Density and Debye temperature for a set of crystals that contain caesium

For 9 crystals that contain caesium, we calculated the density and Debye temperature using PBE as implemented in VASP, and the results are collected here.

| crystal | density (g/cm³) | elastic Debye temperature (K) |
|---|---|---|
| CsRbH2 (R-3m) | 3.01 | 166.9 |
| CsRbBr2 (R-3m) | 3.35 | 119.8 |
| CsCaIBr2 (Pmma) | 3.67 | 153.8 |
| CsKSe3 (Cmc2_1) | 3.74 | 128.9 |
| Cs2WCl6 (Fm-3m) | 3.75 | 111.0 |
| CsSnI2Cl (Pmmm) | 4.08 | 111.2 |
| CsK3Ag2Bi2 (Pm) | 4.65 | 111.5 |
| CsTlI3 (cubic perovskite) | 4.79 | 88.0 |
| CsAu3O2 (P-3m1) | 7.23 | 59.3 |

- The density ranges from 3.01 g/cm³ for CsRbH2 to 7.23 g/cm³ for CsAu3O2.
- The density and the Debye temperature broadly move in opposite directions: where the density is higher, the Debye temperature is mostly lower.
- For CsK3Ag2Bi2 and Cs2WCl6 the pattern is reversed: CsK3Ag2Bi2 leads in density (4.65 g/cm³ against 3.75 g/cm³), yet its Debye temperature is higher (111.5 K against 111.0 K).